Table of maximum atomic spin moment, defect formation energy and outward shift of the neighbours for point defects in crystals that contain gallium

The table lists maximum atomic spin moment, defect formation energy and outward shift of the neighbours for 9 point defects in crystals that contain gallium, calculated at the r2SCAN+D3(BJ) level with the unnamed code.

```
crystal      crystal structure                                            defect  max. spin moment of an atom (μB)  defect formation energy (eV)  mean outward shift of neighbours (Å)
Sc2AlGaO6                   R3        Sc vacancy (site 2 of 2), cell of 39 atoms                             0.593                        13.636                                   0.1
Mg2Al3GaO8                R-3m                      Al vacancy, cell of 27 atoms                             0.486                        12.788                                   0.2
Al3Ga5Se4S4               P3m1  Ga-on-S antisite (site 2 of 4), cell of 48 atoms                             0.145                         3.557                                   0.2
AlGaO3                     R32                      Al vacancy, cell of 39 atoms                             0.530                        13.146                                   0.2
CaGa2O4                 spinel                      Ga vacancy, cell of 27 atoms                             0.486                         9.517                                   0.2
Ti3Ga                 P6_3/mmc                      Ga vacancy, cell of 23 atoms                             0.487                         2.999                                   0.0
ScAlGa2O6                   R3                      Al vacancy, cell of 39 atoms                             0.490                        12.870                                   0.2
GaIn3Te2Se2               P3m1                      Ga vacancy, cell of 31 atoms                             0.071                         2.306                                  −0.6
Al2GaInN4                  I-4                      Ga vacancy, cell of 39 atoms                             0.474                         7.523                                   0.3
```

The Sc vacancy in Sc2AlGaO6 has the largest maximum atomic spin moment in the table (0.593 μB), and the Ga vacancy in GaIn3Te2Se2 has the smallest maximum atomic spin moment (0.071 μB). The maximum atomic spin moment tends to follow the defect formation energy: a higher defect formation energy usually comes with a larger maximum atomic spin moment. Compare the Ga vacancy in Al2GaInN4 with the Ga vacancy in Ti3Ga: the defect formation energy is 7.523 eV against 2.999 eV, while the maximum atomic spin moment is 0.474 μB against 0.487 μB, so the maximum atomic spin moment of the Ga vacancy in Al2GaInN4 is smaller despite its higher defect formation energy. The mean maximum atomic spin moment is 0.517 μB for the 5 crystals that contain oxygen and 0.294 μB for all others. Each defect is neutral, and atoms that are added or removed are exchanged with the pure elements.